The values below are minimum direct gaps of 7 crystals of space group P3m1 that contain oxygen, computed with PBEsol0 as implemented in VASP. The crystal structures were relaxed beforehand with a different method, PBE. The mean atomic mass requires no calculation beyond the formula itself.

\begin{tabular}{lrr}
\hline
crystal & mean atomic mass (u) & minimum direct gap (eV) \\
\hline
LiAlO2 & 16 & 4.249 \\
MgZnO2 & 30 & 3.989 \\
K2NaNb3O9 & 35 & 4.675 \\
LaAlO3 & 43 & 4.647 \\
Ba2SrTi3O9 & 43 & 4.840 \\
LaScO3 & 46 & 5.950 \\
LaYO3 & 55 & 6.656 \\
\hline
\end{tabular}

The largest minimum direct gap in the table belongs to LaYO3 (6.656 eV), the smallest to MgZnO2 (3.989 eV). Crystals with a larger minimum direct gap mostly have a higher mean atomic mass as well, though not without exception. The tendency does not hold for LiAlO2 and MgZnO2. With 4.249 eV against 3.989 eV, LiAlO2 leads in minimum direct gap, while its mean atomic mass of 16 u is lower than the 30 u of MgZnO2. The 3 crystals that contain lanthanum have a mean minimum direct gap of 5.751 eV, the others a mean of 4.438 eV.